### Table of substitution energy and distance to the site's neighbours for aluminium-doped crystals that contain carbon

This table collects the calculated substitution energy and distance to the site's neighbours of 9 aluminium-doped crystals that contain carbon. All values come from PET-MAD-S 1.6 calculations carried out in UPET.

| crystal | crystal structure | defect | substitution energy (eV) | mean distance to neighbours (Å) |
|---|---|---|---|---|
| V2GaC | P6_3/mmc | Al-doped, cell of 32 atoms | 0.0 | 2.8056 |
| Ge5C | I-4m2 | Al-doped, cell of 30 atoms | -2.8 | 2.5008 |
| SiPbC2 | P3m1 | Al-doped, cell of 48 atoms | 0.1 | 2.0876 |
| SiSnC | P3m1 | Al-doped, cell of 24 atoms | -1.2 | 2.0871 |
| NbSiC2 | R3m | Al-doped, cell of 28 atoms | -0.2 | 2.0415 |
| WSiC2 | P3m1 | Al-doped, cell of 48 atoms | 0.3 | 1.9792 |
| TiSiC2 | P3m1 | Al-doped, cell of 36 atoms | 1.2 | 1.9776 |
| Si4GeC5 | P3m1 | Al-doped, cell of 40 atoms | 1.1 | 1.9717 |
| SiC | P6_3mc | Al-doped, cell of 48 atoms | 1.1 | 1.9601 |

The highest substitution energy in the table belongs to Al-doped TiSiC2, at 1.2 eV, and the lowest to Al-doped Ge5C, at -2.8 eV. Crystals with a higher substitution energy tend to have a smaller distance to the site's neighbours. Compare Al-doped V2GaC with Al-doped SiSnC: the substitution energy is 0.0 eV for Al-doped V2GaC and -1.2 eV for Al-doped SiSnC, so higher for Al-doped V2GaC, whereas the distance to the site's neighbours of Al-doped V2GaC, 2.8056 Å, is larger than that of Al-doped SiSnC, 2.0871 Å.

Only neutral defects are included, and their energies are stated relative to the pure elements as the source and sink of atoms.